# Exercise: outward shift of the neighbours and density of states near the Fermi level across point defects in crystals that contain zirconium

Here 19 point defects in crystals that contain zirconium are compared by their outward shift of the neighbours and density of states near the Fermi level, each value calculated with r2SCAN as implemented in the unnamed code.

<table>
<tr><th>crystal</th><th>crystal structure</th><th>defect</th><th>mean outward shift of neighbours (Å)</th><th>DOS within 0.4 eV of the Fermi level (states/eV per atom)</th></tr>
<tr><td>Zr2TiTe6</td><td>–</td><td>Te vacancy (next to 2 Ti and 1 Zr), sheet, cell of 26 atoms</td><td>0.368</td><td>0.47</td></tr>
<tr><td>Zr4O</td><td>R-3</td><td>Zr vacancy (14-fold site), cell of 29 atoms</td><td>0.141</td><td>0.71</td></tr>
<tr><td>Zr4CN3</td><td>P4/mmm</td><td>Zr vacancy (site 2 of 3), +2.4% biaxial strain in the (001) plane, cell of 31 atoms</td><td>0.103</td><td>0.25</td></tr>
<tr><td>ZrHfCN</td><td>P4/mmm</td><td>N vacancy, cell of 31 atoms</td><td>0.082</td><td>0.23</td></tr>
<tr><td>Zr3InN2</td><td>P6_3/mmc</td><td>Zr vacancy (3-fold site), cell of 35 atoms</td><td>0.081</td><td>0.39</td></tr>
<tr><td>ZrPt3Si4</td><td>Pm</td><td>Pt-on-Si antisite (site 4 of 4), cell of 32 atoms</td><td>0.074</td><td>0.37</td></tr>
<tr><td>ZrN</td><td>rock salt</td><td>Zr vacancy, cell of 31 atoms</td><td>0.072</td><td>0.31</td></tr>
<tr><td>ZrTi4N5</td><td>R-3m</td><td>N vacancy (site 2 of 3), cell of 39 atoms</td><td>0.065</td><td>0.40</td></tr>
<tr><td>ZrTa2C3</td><td>P-3m1</td><td>Zr vacancy, cell of 23 atoms</td><td>0.060</td><td>0.24</td></tr>
<tr><td>ZrTi3Si4</td><td>Pm</td><td>Zr-on-Ti antisite (site 2 of 3), cell of 32 atoms</td><td>0.054</td><td>0.35</td></tr>
<tr><td>ZrAl3</td><td>I4/mmm</td><td>Zr-on-Al antisite (site 1 of 3), cell of 40 atoms</td><td>0.044</td><td>0.34</td></tr>
<tr><td>Zr2TaGe2</td><td>P4/mbm</td><td>Ta vacancy, cell of 39 atoms</td><td>-0.004</td><td>0.48</td></tr>
<tr><td>ZrFe4P2</td><td>P4_2/mnm</td><td>Fe-on-Zr antisite, cell of 28 atoms</td><td>-0.013</td><td>0.62</td></tr>
<tr><td>Zr3TiPt4Si4</td><td>Pm</td><td>Si-on-Pt antisite (site 1 of 4), cell of 24 atoms</td><td>-0.016</td><td>0.40</td></tr>
<tr><td>ZrReSi</td><td>P-62m</td><td>Re vacancy, cell of 26 atoms</td><td>-0.016</td><td>0.35</td></tr>
<tr><td>ZrTiSi4</td><td>Amm2</td><td>Si vacancy (site 4 of 4), cell of 29 atoms</td><td>-0.021</td><td>0.28</td></tr>
<tr><td>ZrHf</td><td>WC type</td><td>Zr vacancy, cell of 35 atoms</td><td>-0.022</td><td>0.88</td></tr>
<tr><td>ZrHf3Ti2N6</td><td>C2/m</td><td>Ti-on-Hf antisite (site 1 of 2), cell of 24 atoms</td><td>-0.024</td><td>0.38</td></tr>
<tr><td>ZrRu</td><td>CsCl type</td><td>Ru vacancy, cell of 31 atoms</td><td>-0.050</td><td>0.36</td></tr>
</table>

Reading down the column, the Te vacancy in Zr2TiTe6 has the largest outward shift of the neighbours, 0.368 Å, and the Ru vacancy in ZrRu the smallest, -0.050 Å. If the crystals are sorted by outward shift of the neighbours, the density of states near the Fermi level column does not follow in any clear way.